### Point defects in crystals that contain iodine: change in volume per atom and distance to the site's neighbours

This entry collects calculated values of the change in volume per atom and distance to the site's neighbours for 10 point defects in crystals that contain iodine. All calculations were carried out in GPAW 26.7.0 at the PBE+D3(BJ) level.

```
crystal  crystal structure                                           defect  change in volume (%)  mean distance to neighbours (Å)
CdHgI4               P-4m2                        S-doped, cell of 24 atoms                −3.522                             2.47
AuI               P4_2/ncm  6.25% Te, +3% biaxial strain in the (001) plane                −0.694                             2.57
KYI2F2                 R3m                       Te-doped, cell of 24 atoms                −0.121                             3.20
NiIBr                  R3m                       Cl-doped, cell of 24 atoms                −0.766                             2.48
GaCuI4                C2/m                                         16.7% Si                 0.089                             2.87
BiSeI                 Pnma                                           25% As                −0.109                             2.81
BiSI                  Pnma                        P-doped, cell of 24 atoms                 0.095                             2.71
BeI2                  Ibam                                            25% B                −2.218                             2.40
TiIN                  Pmmn                       Br-doped, cell of 24 atoms                −1.049                             2.63
CuIBr                P-4m2                        S-doped, cell of 24 atoms                −2.470                             2.16
```

The distance to the site's neighbours and the change in volume per atom tend to increase together: where the distance to the site's neighbours is larger, the change in volume per atom is mostly larger too. Te-doped KYI2F2 and P-doped BiSI illustrate that the relation is not strict: Te-doped KYI2F2 has the larger distance to the site's neighbours of the two (3.20 Å against 2.71 Å), yet the smaller change in volume per atom (−0.121 % against 0.095 %).